We consider 21 crystals that contain fluorine. Their density, band gap and mean nearest-neighbour distance, given in the table, are results of revPBE calculations carried out in SIESTA.

```
crystal              density (g/cm³)  band gap (eV)  mean nearest-neighbour distance (Å)
CuPbOF (P4/nmm)                  8.6           0.47                               2.3690
ZrHfN2F2 (P-4m2)                 7.8           3.33                               2.2556
PdPbF4 (I4/mcm)                  6.3           0.77                               2.1281
BaCuOF (P4/nmm)                  6.0           0.43                               2.4359
ZrNF (half-Heusler)              5.7           3.13                               2.2687
CsAgF2 (R-3m)                    5.4           2.23                               2.7069
CdF2 (P4_2/mnm)                  5.0           3.08                               2.2872
BaPdF4 (I4/mcm)                  4.7           1.14                               2.1429
SrPdF4 (I4/mcm)                  4.5           0.95                               2.1195
CdSnF6 (R-3)                     4.3           3.55                               2.0705
CuSnF6 (R-3)                     4.2           0.00                               2.0486
CsNaF2 (R-3m)                    3.8           5.57                               2.6749
Na2YAuF6 (Fm-3m)                 3.7           1.13                               2.4138
Cr2F5 (C2/c)                     3.5           0.24                               1.9495
CaSnF6 (R-3)                     3.2           4.95                               2.0688
CaMg3F8 (Pm-3m)                  3.1           6.04                               2.2460
CaMgF4 (P4/mmm)                  3.1           6.17                               2.2833
Ca3MgF8 (Pm-3m)                  3.0           6.44                               2.3193
CaF2 (fluorite)                  3.0           7.17                               2.4214
MgF2 (P4_2/mnm)                  2.9           6.61                               2.0588
ScF3 (R-3c)                      2.5           5.93                               2.0464
```

A larger band gap is generally accompanied by a lower density in this table. Consider, as a counterexample, ZrHfN2F2 and Cr2F5. The band gap is 3.33 eV for ZrHfN2F2 and 0.24 eV for Cr2F5, whereas the density is 7.8 g/cm³ and 3.5 g/cm³, so the density of ZrHfN2F2 is higher despite its larger band gap.

The highest density in the table belongs to CuPbOF (8.6 g/cm³), the lowest to ScF3 (2.5 g/cm³). For the 3 crystals that contain copper, the mean density amounts to 6.3 g/cm³, compared with 4.2 g/cm³ for the remainder of the table.